Calculated Debye temperature and Poisson's ratio of crystals of two elements

We begin with a table of 14 crystals of two elements. It shows the Debye temperature and Poisson's ratio of each crystal, calculated in UPET with PET-OMAD-S.

| crystal | structure | elastic Debye temperature (K) | Poisson's ratio |
|---|---|---|---|
| Si13Ge | R3 | 535 | 0.2581 |
| TaCo3 | Cu3Au type | 494 | 0.2544 |
| LiF | wurtzite | 481 | 0.3295 |
| PtRh3 | Cu3Au type | 449 | 0.2723 |
| NbIr3 | Cu3Au type | 428 | 0.2402 |
| WAs2 | C2/m | 350 | 0.2710 |
| LiPt3 | Cu3Au type | 331 | 0.2889 |
| LiZn2 | P6/mmm | 329 | 0.2818 |
| LiPt | WC type | 316 | 0.2874 |
| HfTi | P4/mmm | 209 | 0.3643 |
| InPt2 | cubic Laves | 193 | 0.4000 |
| InTe | Immm | 190 | 0.3045 |
| La2Bi | I4/mmm | 116 | 0.3984 |
| SrLi3 | Fm-3m | 95 | 0.4557 |

Among these crystals, the Debye temperature is highest for Si13Ge and lowest for SrLi3, with values of 535 K and 95 K respectively. When we compare Debye temperature and Poisson's ratio, we find that they tend to move in opposite directions: a higher Debye temperature mostly goes with a lower Poisson's ratio. Not every crystal fits this picture. For LiF the Debye temperature is 481 K, which is higher than the 329 K of LiZn2, but for LiZn2 the Poisson's ratio is 0.2818, and that of LiF, 0.3295, is higher. Si13Ge and NbIr3 likewise do not follow the pattern. Of the two, Si13Ge has the higher Debye temperature (535 K, compared with 428 K for NbIr3). Its Poisson's ratio, however, is higher, with 0.2581 for Si13Ge and 0.2402 for NbIr3. A similar Debye temperature does not imply a similar Poisson's ratio, as InPt2 (193 K, 0.4000) and InTe (190 K, 0.3045) show.